# Point defects in crystals that contain carbon: density of states near the Fermi level and maximum shift of a host atom

This table collects calculated values for 11 point defects in crystals that contain carbon. The properties shown are density of states near the Fermi level and maximum shift of a host atom, and every value comes from PBEsol calculations in VASP.

```
crystal   crystal structure                                             defect  DOS within 0.4 eV of the Fermi level (states/eV per atom)  max. shift of a host atom (Å)
Nb2C                   Pnma                  Nb interstitial, cell of 25 atoms                                                       0.48                          2.468
CsB3C5                 Amm2                  Cs interstitial, cell of 37 atoms                                                       0.15                          1.183
SiGeC                  P3m1   C-on-Ge antisite (next to 4 C), cell of 24 atoms                                                       0.21                          0.385
WSiC2                   R3m                 C-on-Si antisite, cell of 28 atoms                                                       0.38                          0.346
La2C2IBr                  –  La vacancy (5-fold site), sheet, cell of 23 atoms                                                       0.26                          0.300
Zr6C5N                P-3m1         Zr vacancy (site 3 of 3), cell of 35 atoms                                                       0.32                          0.123
TiTa2C3              I4/mmm                       Ta vacancy, cell of 29 atoms                                                       0.25                          0.105
Hf4C3N                 R-3m          C vacancy (site 1 of 2), cell of 31 atoms                                                       0.20                          0.073
Ti3TlC                Pm-3m                        C vacancy, cell of 34 atoms                                                       0.91                          0.039
HfTaCN                  R3m                Hf-on-Ta antisite, cell of 28 atoms                                                       0.27                          0.025
TiMo3CN3               P3m1  Ti-on-Mo antisite (site 3 of 3), cell of 32 atoms                                                       0.33                          0.018
```

- It is natural to ask whether the maximum shift of a host atom and the density of states near the Fermi level are linked. For the crystals in this table, there is no clear sign that they are.
- We can split the table into two groups. The 3 crystals that contain titanium have an average density of states near the Fermi level of 0.50 states/eV per atom, and the other crystals average 0.28 states/eV per atom.
- The crystal with the highest density of states near the Fermi level is the C vacancy in Ti3TlC (0.91 states/eV per atom), and the one with the lowest density of states near the Fermi level is the Cs interstitial in CsB3C5 (0.15 states/eV per atom).